## Crystals that contain tellurium compared by Fermi velocity and formation energy

The table lists the Fermi velocity and formation energy of 7 crystals that contain tellurium, all calculated with PBEsol in SIESTA.

```
crystal           mean Fermi velocity (×10⁵ m/s)  formation energy (eV/atom)
HgSnTeSe (Pmm2)                            6.996                      -0.253
GeTe (WC type)                             7.987                       0.039
PtTe (rock salt)                          11.456                      -0.021
PtTe (NiAs type)                           6.467                      -0.067
SbTe3 (R3m)                                7.621                       0.062
Zn2TeSe (R-3m)                             6.207                      -0.261
AsTe (NiAs type)                           8.738                       0.173
```

Among these crystals, Zn2TeSe has the lowest formation energy, -0.261 eV/atom, and AsTe the highest, 0.173 eV/atom. On the whole, the formation energy is higher where the Fermi velocity is higher, although the rule is not strict. PtTe (rock salt) and SbTe3 provide a counterexample. The Fermi velocity of PtTe (rock salt) is higher (11.456 ×10⁵ m/s against 7.621 ×10⁵ m/s), but the formation energy of PtTe (rock salt) is lower (-0.021 eV/atom against 0.062 eV/atom).